For 11 point defects in crystals that contain thorium, we calculated the change in volume per atom and distance to the site's neighbours with PBEsol, using the unnamed code. The results are collected in the following table.

| crystal | crystal structure | defect | change in volume (%) | mean distance to neighbours (Å) |
|---|---|---|---|---|
| ThRu2Ge2 | I4/mmm | Bi-doped, cell of 25 atoms | 2.68 | 2.654 |
| ThGeTe | I4/mmm | 25% Sn | 2.22 | 3.074 |
| ThCu2Si2 | I4/mmm | Sr-doped, cell of 25 atoms | 0.56 | 3.159 |
| ThIrSi3 | I4mm | 6.67% Ga, −2% biaxial strain in the (001) plane | 0.52 | 2.555 |
| ThTc2Si2 | I4/mmm | La-doped, +1.6% biaxial strain in the (001) plane, cell of 25 atoms | 0.41 | 3.288 |
| ThGa2 | I4_1/amd | Ge-doped, +1.6% biaxial strain in the (001) plane, cell of 30 atoms | -0.02 | 2.471 |
| ThInNi | P-62m | Mg-doped, cell of 27 atoms | -0.27 | 3.059 |
| ThGeSe | I4/mmm | 10% Cl | -0.40 | 3.039 |
| ThAlRh | P-62m | Co-doped, cell of 27 atoms | -0.83 | 2.696 |
| Th2BrN2Cl | P2_1/m | Se-doped, cell of 24 atoms | -1.11 | 3.502 |
| ThTiB4 | Cmmm | 12.5% C | -2.67 | 1.814 |

The largest distance to the site's neighbours in the table belongs to Se-doped Th2BrN2Cl, with 3.502 Å, and the smallest to ThTiB4 with 12.5% C, with 1.814 Å. If you sort the crystals by distance to the site's neighbours, the change in volume per atom does not rise or fall in any clear pattern. ThGeTe with 25% Sn and ThGeSe with 10% Cl have nearly the same distance to the site's neighbours (3.074 Å and 3.039 Å), but clearly different values of the change in volume per atom: 2.22 % and -0.40 %.